Calculations with PBE, performed in FLEUR, provide the net spin moments per atom of the 17 crystals that contain germanium shown below. Unlike the other columns, the mean atomic mass is derived from the formula rather than from the calculations.

\begin{tabular}{lrrr}
\hline
crystal & structure & net moment per atom (μB) & mean atomic mass (u) \\
\hline
TiRu2GeO8 & Immm & 0.168 & 38 \\
MoGeO4 & Cmmm & 0.191 & 39 \\
Fe5GeB2 & I4/mcm & 1.153 & 47 \\
AlNi12SiGe2 & I4/mmm & 0.000 & 57 \\
Mn3Ni3Ge2 & R-3m & 0.741 & 61 \\
MnNiGe & P6\_3/mmc & 0.982 & 62 \\
MnCoGe & P6\_3/mmc & 1.016 & 62 \\
EuGeN2 & P3m1 & 1.671 & 63 \\
Co2CuGe2 & Pmma & 0.089 & 65 \\
Mn2CoCuGeSn & P-6m2 & 1.098 & 71 \\
ZnFeRuGe & I4/mmm & 0.373 & 74 \\
GaFe3Mo3Ge & Pm & 0.777 & 75 \\
Fe3Mo3Ge2 & Pmmm & 0.753 & 75 \\
Zn2FeRu3Ge2 & I4mm & 0.303 & 79 \\
Ru2Ge3 & I4/mmm & 0.190 & 84 \\
Fe3W3Ge2 & Pmmm & 0.734 & 108 \\
Co2Pt4Ge3 & Amm2 & 0.177 & 124 \\
\hline
\end{tabular}

A trend linking the net spin moment per atom to the mean atomic mass cannot be discerned among these values. Averaged over the 4 crystals that contain ruthenium, the net spin moment per atom is 0.259 μB. The remaining crystals give a mean of 0.722 μB. Of the crystals listed, EuGeN2 has the largest net spin moment per atom, at 1.671 μB, and AlNi12SiGe2 has the smallest, at 0.000 μB.